Table of band gap and Poisson's ratio for crystals of space group Cm that contain selenium

The table below lists band gap and Poisson's ratio for 6 crystals of space group Cm that contain selenium, calculated with LDA in CP2K.

| crystal | band gap (eV) | Poisson's ratio |
|---|---|---|
| Ga4SeS3 | 1.19 | 0.2389 |
| Sb4TeSe5 | 0.45 | 0.2392 |
| Sn3Se4S2 | 0.37 | 0.2592 |
| GeSn2Te3Se | 0.00 | 0.3196 |
| ZnInCuSe3 | 0.00 | 0.3304 |
| GeSn2TeSe3 | 0.00 | 0.3394 |

The 3 crystals that contain tin have a mean band gap of 0.12 eV. The others average 0.55 eV. Band gap and Poisson's ratio tend to move in opposite directions: where band gap is larger, Poisson's ratio is usually lower. With LDA, calculated band gaps tend to fall below measured values.